Minimum direct gap and mean nearest-neighbour distance for single layers that contain sulfur

This table collects calculated minimum direct gap and mean nearest-neighbour distance for 7 single layers that contain sulfur, obtained with PBEsol as implemented in VASP 6.6.1.

```
crystal,minimum direct gap (eV),mean nearest-neighbour distance (Å)
Mo2TeS3,1.5,2.441
Ge2BiSbS5,0.7,2.681
PbS,1.5,2.662
In6Te3SeS2,1.4,2.645
TaReS4,1.6,2.393
SrBiS2F,0.8,2.544
W2MoSe3S3,1.7,2.434
```

Where the minimum direct gap is larger, the mean nearest-neighbour distance is in most cases smaller. For PbS and SrBiS2F, the tendency is reversed. Although PbS has the larger minimum direct gap (1.5 eV against 0.8 eV), its mean nearest-neighbour distance of 2.662 Å is larger than that of SrBiS2F, 2.544 Å.